# Table of mean nearest-neighbour distance and band gap for films with (11-20) faces

Below are the calculated mean nearest-neighbour distance and band gap of 11 films with (11-20) faces. All values come from r2SCAN+rVV10 calculations in the unnamed code.

| crystal | crystal structure | film | mean nearest-neighbour distance (Å) | band gap (eV) |
|---|---|---|---|---|
| LaY3O6(11-20) | P3m1 | 3.7 Å | 2.141 | 3.3 |
| CaSnO3(11-20) | R-3 | 8.3 Å | 2.072 | 2.7 |
| InGaZnO4(11-20) | R3m | 6.7 Å | 1.929 | 2.1 |
| BaMg2As2(11-20) | P-3m1 | 8.9 Å | 2.745 | 1.7 |
| GaInAs2(11-20) | P3m1 | 10.4 Å | 2.498 | 1.3 |
| NaCoO2(11-20) | R-3m | 5.8 Å | 1.954 | 0.5 |
| CdPbTe2(11-20) | R-3m | 11.2 Å | 2.948 | 0.2 |
| SiC2(11-20) | P3m1 | 8.8 Å | 1.664 | 0.1 |
| LaI(11-20) | NiAs type | 4.0 Å | 3.345 | 0.0 |
| LiOsO3(11-20) | R-3c | 7.6 Å | 1.854 | 0.0 |
| NbN(11-20) | WC type | 14.6 Å | 2.182 | 0.0 |

The largest mean nearest-neighbour distance belongs to LaI(11-20) (3.345 Å). The smallest belongs to SiC2(11-20) (1.664 Å). The mean nearest-neighbour distance does not follow the band gap in any clear way here.